Here are the minimum optical phonon frequency and shear modulus for 10 crystals of space group Cm. All values were calculated with PET-OMat-S, using UPET.

| crystal | min. optical phonon at Γ (cm⁻¹) | shear modulus (GPa) |
|---|---|---|
| Ti4Nb4C5 | 177.2 | 97 |
| Al5BP6 | 114.3 | 55 |
| Al3NiAg3 | 68.4 | 29 |
| Ru3Te5Se | 67.1 | 45 |
| InB4Sb5 | 43.3 | 50 |
| MgCdSeS | 41.7 | 17 |
| Si2Ge5Sn5 | 32.7 | 30 |
| Cd3Hg3SeS5 | 23.6 | 17 |
| Hg6Te5S | 15.5 | 13 |
| In5BiSb4 | 14.1 | 14 |

As a rule, a higher minimum optical phonon frequency goes with a higher shear modulus in this table, with some exceptions. This does not hold for Al3NiAg3 and InB4Sb5. Although Al3NiAg3 has a higher minimum optical phonon frequency, 68.4 cm⁻¹ against 43.3 cm⁻¹, its shear modulus of 29 GPa is lower than the 50 GPa of InB4Sb5.